This table gives 6 crystals of space group P6_3/mmc with their volume per atom and density, calculated in VASP with PBEsol+D3. Mean atomic mass is not a calculated result. It follows from the formula.

```
crystal  volume per atom (Å³)  density (g/cm³)  mean atomic mass (u)
MoTe2                   23.54              8.3                   117
MoSe2                   19.25              7.3                    85
TaS2                    17.75              7.6                    82
Na3Bi                   29.30              3.9                    69
Ni2Si                   10.33              7.8                    48
C                        5.59              3.6                    12
```

The largest volume per atom belongs to Na3Bi (29.30 Å³), the smallest volume per atom to C (5.59 Å³). A larger volume per atom generally goes with a higher mean atomic mass here, though not in every case. One exception: the volume per atom of Na3Bi is larger than that of MoSe2, 29.30 Å³ against 19.25 Å³, yet its mean atomic mass, 69 u, is lower than 85 u.